The 9 sheets that contain antimony in the table come with their effective electron mass and effective hole mass. These are PBEsol results from GPAW.

| crystal | electron mass (mₑ) | hole mass (mₑ) |
|---|---|---|
| GaSbSe2S | 0.33 | 0.40 |
| Ga3Sb3TeSe6S2 | 0.32 | 0.35 |
| InSbTeSe2 | 0.25 | 0.33 |
| ScSbSe3 | 0.19 | 0.37 |
| GaIn2Sb3S9 | 0.18 | 0.50 |
| Sc2BiSbTe2Se4 | 0.16 | 0.39 |
| Sb2Se3 | 0.12 | 0.56 |
| Bi3SbTe3Se3 | 0.10 | 0.45 |
| BiSb3Te6 | 0.09 | 0.62 |

Where the effective hole mass is larger, the effective electron mass is usually smaller. An example against the trend: GaSbSe2S has an effective hole mass of 0.40 mₑ, InSbTeSe2 one of 0.33 mₑ. The effective electron mass of GaSbSe2S is 0.33 mₑ, which is larger than 0.25 mₑ for InSbTeSe2. BiSb3Te6 has the largest effective hole mass here (0.62 mₑ). InSbTeSe2 has the smallest (0.33 mₑ).